**Calculated minimum direct gap, electron affinity and ionisation energy of films that contain sulfur**

Calculated minimum direct gap, electron affinity and ionisation energy for 9 films that contain sulfur are given in the table. The calculations used HSE06 as implemented in Quantum ESPRESSO. The geometries used here come from an earlier relaxation with r2SCAN.

| crystal | crystal structure | film | minimum direct gap (eV) | electron affinity (eV) | ionisation energy (eV) |
|---|---|---|---|---|---|
| HgS(10-10) | wurtzite | 14.4 Å | 0.95 | 5.137 | 6.08 |
| CaSO4(001) | Cmcm | 3.5 Å | 7.01 | 1.599 | 8.03 |
| MgNb2S4(001) | Pnnm | 6.7 Å | 0.56 | 3.881 | 4.43 |
| LaCuSO(100) | P4/nmm | 7.9 Å | 2.88 | 1.838 | 4.59 |
| Zr2HfS6(10-10) | P-3m1 | 8.1 Å | 2.09 | 5.080 | 7.11 |
| Ba2S3(110) | I4_1md | 8.3 Å | 3.17 | 1.853 | 5.02 |
| NaHS(100) | P2_1/m | 11.3 Å | 4.01 | 1.649 | 5.66 |
| ZrS2(100) | Pca2_1 | 6.4 Å | 2.19 | 2.852 | 4.92 |
| SrS(001) | rock salt | 14.9 Å | 3.50 | 1.637 | 5.14 |

Of the crystals listed, HgS(10-10) has the largest electron affinity, at 5.137 eV, while CaSO4(001) has the smallest, at 1.599 eV. As a rule, though not without exceptions, a larger minimum direct gap goes together with a smaller electron affinity in this table. This does not hold for HgS(10-10) and MgNb2S4(001). Although the minimum direct gap of HgS(10-10) is larger (0.95 eV compared with 0.56 eV), its electron affinity is larger (5.137 eV compared with 3.881 eV).